For 9 crystals of two elements, the net spin moment per atom and Fermi velocity were calculated with r2SCAN using VASP, and the results are given in the following table. These calculations were based on structures that had earlier been relaxed with PBEsol.

```
crystal   structure  net moment per atom (μB)  mean Fermi velocity (×10⁵ m/s)
NiPt        WC type                      0.57                             3.1
TaCo        WC type                      0.66                             3.3
TbSe      rock salt                      2.85                             0.7
Ce3Sn    Cu3Au type                      0.96                             2.0
Fe3Ge    Cu3Au type                      1.89                             4.8
NbMn           Cmmm                      1.02                             4.6
FeNi3         Fm-3m                      1.17                             2.7
CoAg2        I4/mmm                      0.63                             4.2
Ni2Pt     CdI2 type                      0.60                             3.4
```

No clear relation between the Fermi velocity and the net spin moment per atom was apparent in this table. The largest net spin moment per atom in the table was that of TbSe (2.85 μB), and the smallest was that of NiPt (0.57 μB).